### Computed formation energy and volume per atom for crystals that contain silicon

For 7 crystals that contain silicon, we calculate the formation energy and volume per atom with PBEsol, running the calculations in VASP, and collect the results in the table below. Unlike the other columns, the mean atomic mass needs no calculation beyond the formula itself.

```
crystal                mean atomic mass (u)  formation energy (eV/atom)  volume per atom (Å³)
TaSiC2 (P6_3mc)                       58.26                       0.103                12.172
NiRuSi (half-Heusler)                 62.62                       0.032                13.514
Cu2HgSiS4 (Pmn2_1)                    60.50                      -0.440                18.817
Si10GePb (Cm)                         46.72                       0.124                21.518
Y2Pt2SiTe (R3m)                      120.61                      -1.094                22.205
Sr2Ag2SiGe (Pmm2)                     81.95                      -0.400                23.480
SiPbAs2 (I-42d)                       96.28                       0.050                24.221
```

- Crystals with a higher mean atomic mass mostly have a lower formation energy.
- Compare SiPbAs2 with Cu2HgSiS4. The mean atomic mass is higher for SiPbAs2, 96.28 u against 60.50 u, and still the formation energy of SiPbAs2 is higher: 0.050 eV/atom against -0.440 eV/atom.
- Si10GePb has the highest formation energy in the table, 0.124 eV/atom, while Y2Pt2SiTe has the lowest, -1.094 eV/atom.